Using Quantum ESPRESSO at the rVV10 level, we obtain the lattice parameters c of 6 crystals with the rutile structure, listed in the table. We compute the mean atomic mass from the formula rather than from the simulations.

| crystal | mean atomic mass (u) | c (Å) |
|---|---|---|
| SiO2 | 20.03 | 2.711 |
| WO2 | 71.95 | 2.732 |
| AuO2 | 76.32 | 3.455 |
| Te2C | 89.07 | 4.555 |
| CS2 | 25.38 | 5.765 |
| Se2C | 56.65 | 5.769 |

Among the crystals, Se2C reaches the largest lattice parameter c with 5.769 Å, while SiO2 shows the smallest lattice parameter c with 2.711 Å. Comparing the mean atomic mass with the lattice parameter c, we see no consistent pattern. The mean lattice parameter c is 2.966 Å among the 3 crystals that contain oxygen and 5.363 Å among the others.